Calculated values of bulk modulus and basal-plane product of resistivity and mean free path are given for 12 crystals that contain rhodium. All calculations were carried out in VASP at the PBE level.

\begin{tabular}{lrrr}
\hline
crystal & structure & bulk modulus (GPa) & basal-plane product of resistivity and mean free path (×10⁻¹⁶ Ω m²) \\
\hline
Al3Ni2Rh & P-3m1 & 169.47 & 8.49 \\
Al4CuRh & I422 & 116.00 & 8.83 \\
Al3Ni2Rh & P4/mmm & 170.30 & 10.30 \\
Al2NiRh & P4/mmm & 175.60 & 11.78 \\
Al3Rh2Ru & P-3m1 & 201.18 & 14.47 \\
Al2CuRh & P4/mmm & 151.58 & 15.09 \\
Al2RhIr & P4/mmm & 213.16 & 16.50 \\
Al3Rh2Ir & P-3m1 & 207.72 & 16.68 \\
AlRh & CsCl type & 196.58 & 17.10 \\
Al3CoRh2 & P-3m1 & 189.57 & 17.12 \\
Al3RhIr2 & P-3m1 & 218.49 & 19.68 \\
Al3RhIr2 & P4/mmm & 218.67 & 20.66 \\
\hline
\end{tabular}

When the crystals are compared in pairs, the one with the larger basal-plane product of resistivity and mean free path usually also has the higher bulk modulus. Compare Al3CoRh2 and Al2RhIr: the basal-plane product of resistivity and mean free path is larger for Al3CoRh2 (17.12 ×10⁻¹⁶ Ω m² against 16.50 ×10⁻¹⁶ Ω m²), whereas the bulk modulus of Al3CoRh2 is lower (189.57 GPa against 213.16 GPa). This does not follow the tendency.